For 9 crystals of two elements, the minimum direct gaps were calculated at the PBEsol+SOC level in GPAW 26.7.0. The results are tabulated below. The structures were not relaxed in these runs. They had been relaxed earlier with PBE. The mean atomic mass listed was obtained from the formula of each crystal.

| crystal | structure | minimum direct gap (eV) | mean atomic mass (u) |
|---|---|---|---|
| AlAs | wurtzite | 1.5 | 51 |
| GaN | wurtzite | 1.8 | 42 |
| GaP | zinc blende | 1.5 | 50 |
| GaP | R-3m | 1.0 | 50 |
| AlP | wurtzite | 2.2 | 29 |
| AlN | wurtzite | 4.0 | 20 |
| SO3 | R-3c | 1.6 | 20 |
| AlSb | wurtzite | 0.7 | 74 |
| SiC | P6_3mc | 3.2 | 20 |

The upper end of the minimum direct gap range was 4.0 eV, for AlN. The lower end was 0.7 eV, for AlSb. Crystals with a larger minimum direct gap generally had a lower mean atomic mass. The trend did not hold for AlP compared with SO3. Although AlP had the larger minimum direct gap (2.2 eV versus 1.6 eV), its mean atomic mass (29 u) was higher than that of SO3 (20 u). Replacing one element by the next one down its group lowered the minimum direct gap each time (AlN 4.0 eV, AlP 2.2 eV, AlAs 1.5 eV, AlSb 0.7 eV).